### Results for point defects in crystals that contain tungsten: outward shift of the neighbours, defect formation energy and maximum shift of a host atom

This table contains calculated values of outward shift of the neighbours, defect formation energy and maximum shift of a host atom for 14 point defects in crystals that contain tungsten. The calculations used PET-MAD-S 1.6+D3(BJ) and were carried out in UPET 0.3.1.

```
crystal    crystal structure                                                                         defect  mean outward shift of neighbours (Å)  defect formation energy (eV)  max. shift of a host atom (Å)
WMoSe2S2                P3m1                                     Se vacancy (next to 3 W), cell of 23 atoms                                  0.02                          3.22                          0.028
WTeSe                 P6_3mc                                                    W vacancy, cell of 23 atoms                                 -0.01                          2.48                          0.227
WMo3Se5S3               P3m1                                      S vacancy (site 3 of 3), cell of 35 atoms                                  0.15                          3.34                          0.208
WMo3Se6S2               P3m1                                     Se vacancy (site 4 of 6), cell of 35 atoms                                  0.08                          2.84                          0.089
WTeS                   P-3m1        Te vacancy, −2.25% biaxial strain in the (0001) plane, cell of 23 atoms                                 -0.04                          1.53                          0.050
WMoTeSe3                P3m1                              Te-on-Se antisite (site 3 of 3), cell of 24 atoms                                  0.05                          0.73                          0.050
W2Se3S                Pmn2_1                               S-on-W antisite (next to 6 Se), cell of 24 atoms                                  0.09                          4.45                          0.157
W4MoSe5S5                 Cm                               S-on-Se antisite (site 4 of 5), cell of 30 atoms                                 -0.01                         -0.57                          0.054
W2SeS3                  P3m1                               Se-on-S antisite (site 2 of 3), cell of 24 atoms                                  0.03                          0.57                          0.027
WMo3Se4S4               P3m1                            Mo vacancy (next to 3 S and 3 Se), cell of 35 atoms                                 -0.02                          5.55                          0.145
W2TeS3                  P3m1                             W vacancy (next to 3 S and 3 Te), cell of 23 atoms                                 -0.02                          2.62                          0.212
WSeS                   P-6m2                                             Se-on-S antisite, cell of 24 atoms                                  0.03                          0.53                          0.031
W4SeS7                    Cm                                      S vacancy (site 3 of 7), cell of 23 atoms                                  0.03                          3.79                          0.053
WMoSe4                 P-6m2  W-on-Mo antisite, +0.75% biaxial strain in the (0001) plane, cell of 24 atoms                                 -0.01                          0.37                          0.013
```

From these data, no systematic connection between defect formation energy and outward shift of the neighbours can be stated. Outward shift of the neighbours ranges from -0.04 Å for the Te vacancy in WTeS to 0.15 Å for the S vacancy in WMo3Se5S3.

The energies listed are those of neutral defects, where atoms are exchanged with the pure elements.